For 15 crystals that contain cadmium, the band gap, volume per atom and formation energy were calculated with MS2, using VASP. The values are given in the table below.

| crystal | structure | band gap (eV) | volume per atom (Å³) | formation energy (eV/atom) |
|---|---|---|---|---|
| Rb2CdCl4 | I4/mmm | 3.69 | 31.8 | −1.700 |
| Rb2CdI2Cl2 | I4/mmm | 2.78 | 36.8 | −1.505 |
| Rb2CdI4 | I4/mmm | 1.92 | 46.0 | −1.240 |
| Cd2SeS | P6_3mc | 1.07 | 27.0 | −0.589 |
| Cd5Te2Se2S | Imm2 | 0.81 | 30.2 | −0.492 |
| CdS | rock salt | 0.66 | 20.2 | −0.538 |
| Mg3CdTe2Se2 | Pmmm | 0.41 | 23.7 | −0.869 |
| CdHgSeS | Pmm2 | 0.20 | 27.3 | −0.361 |
| CdBi2 | I4_122 | 0.00 | 33.1 | 0.108 |
| CdNi2Ru | Heusler | 0.00 | 13.3 | 0.332 |
| CdSnSe2 | P4/mmm | 0.00 | 24.5 | −0.430 |
| Cd2Pt | antifluorite | 0.00 | 21.3 | −0.138 |
| Li2MgCd | Heusler | 0.00 | 18.1 | −0.166 |
| CaCd2 | I4/mmm | 0.00 | 25.0 | −0.240 |
| CdPbSe2 | P4/mmm | 0.00 | 25.9 | −0.445 |

A larger band gap tends to go with a lower formation energy in this table. Cd5Te2Se2S and Mg3CdTe2Se2 run against this tendency. Although Cd5Te2Se2S has the larger band gap (0.81 eV, compared with 0.41 eV for Mg3CdTe2Se2), its formation energy of −0.492 eV/atom is higher than the −0.869 eV/atom of Mg3CdTe2Se2. The mean band gap is 2.80 eV among the 3 crystals that contain rubidium and 0.26 eV among those that do not.